Electron affinity, minimum direct gap, mean nearest-neighbour distance and ionisation energy across sheets that contain selenium

The table below lists the electron affinity, minimum direct gap, mean nearest-neighbour distance and ionisation energy of 6 sheets that contain selenium, all calculated with LDA in the unnamed plane-wave code.

```
crystal                   form  electron affinity (eV)  minimum direct gap (eV)  mean nearest-neighbour distance (Å)  ionisation energy (eV)
SnSeS             single layer                     5.5                    0.875                                2.600                    6.28
Y2Te2Se           single layer                     5.2                    1.365                                2.926                    5.83
HfSe2     parallel, Se over Se                     5.3                    1.266                                2.635                    5.55
WSe2              single layer                     3.7                    1.745                                2.507                    5.35
Bi2Te2Se              2 layers                     4.9                    0.502                                3.021                    5.28
P2Te2Se           single layer                     4.1                    0.649                                2.670                    4.62
```

There is a general tendency for the electron affinity to be larger where the ionisation energy is higher, with some exceptions. Y2Te2Se doesn't fit that tendency. Its ionisation energy is higher than that of HfSe2 (5.83 eV against 5.55 eV), yet its electron affinity is smaller (5.2 eV against 5.3 eV). At the top end for electron affinity is SnSeS with 5.5 eV. At the bottom is WSe2 with 3.7 eV.